The table covers 13 point defects in crystals that contain cadmium. Their distance to the site's neighbours and change in volume per atom were not measured but calculated, using SevenNet-0+D3(BJ) as implemented in SevenNet.

```
crystal     crystal structure                                              defect  mean distance to neighbours (Å)  change in volume (%)
CdP2                   Pna2_1                          Sn-doped, cell of 24 atoms                             2.52                 2.902
CdCl2                    R-3m                                              25% Sb                             2.72                 2.591
CdS                      Imm2  12.5% As, +0.75% biaxial strain in the (110) plane                             2.58                 1.558
Al2CdS4                spinel                                            6.25% As                             2.48                 1.099
HgCdSe2                  P3m1                          Sb-doped, cell of 36 atoms                             2.74                 0.946
MgCd5TeSe5                 Cm                          Sb-doped, cell of 36 atoms                             2.79                 0.908
ZnCdTeSe                 P3m1                          Bi-doped, cell of 36 atoms                             2.70                 0.523
MgZn2Cd2O5                R3m                          Sn-doped, cell of 30 atoms                             2.15                 0.363
Zn2CdHgS4                P3m1                          Al-doped, cell of 32 atoms                             2.30                 0.260
MgZn2CdO4                  Pm                                              25% Cu                             2.04                -0.410
ZnCd2Se2S                  Cm                                            16.7% Cu                             2.40                -0.605
CdSb2O6                 P-31m                          As-doped, cell of 27 atoms                             1.88                -2.123
CdSbO3                     R3                          Ga-doped, cell of 40 atoms                             2.09                -2.994
```

A larger distance to the site's neighbours tended to go with a larger change in volume per atom in this table. Not every pair followed it. Sb-doped MgCd5TeSe5 had a larger distance to the site's neighbours than Sn-doped CdP2 (2.79 Å against 2.52 Å), but a change in volume per atom of 0.908 %, which was smaller than the 2.902 % of Sn-doped CdP2. Bi-doped ZnCdTeSe compared with Al2CdS4 with 6.25% As is an exception too. Although the distance to the site's neighbours of Bi-doped ZnCdTeSe is larger (2.70 Å against 2.48 Å), its change in volume per atom is smaller: 0.523 % against 1.099 %.